### Results for crystals of space group R-3m: volume per atom, density and Fermi velocity

Calculations with PBE in GPAW 26.7.0 yield the volume per atom, density and Fermi velocity for 7 crystals of space group R-3m. These values make up the table.

| crystal | volume per atom (Å³) | density (g/cm³) | mean Fermi velocity (×10⁵ m/s) |
|---|---|---|---|
| Ba2N | 35.93 | 4.45 | 2.8 |
| CoPdSe2 | 18.67 | 7.19 | 2.4 |
| HfAlC2 | 11.40 | 8.35 | 4.5 |
| In2SN | 17.37 | 6.59 | 9.2 |
| Ga2TeS | 21.99 | 5.65 | 8.0 |
| In2TeS | 26.68 | 6.06 | 6.9 |
| AgIr | 15.81 | 15.76 | 3.4 |

Sorting the crystals by Fermi velocity leaves their densities without a recognizable pattern. Of all crystals in the table, In2SN has the highest Fermi velocity, at 9.2 ×10⁵ m/s. The lowest Fermi velocity belongs to CoPdSe2, at 2.4 ×10⁵ m/s.

PBE tends to overestimate volumes slightly. It therefore tends to underestimate densities slightly.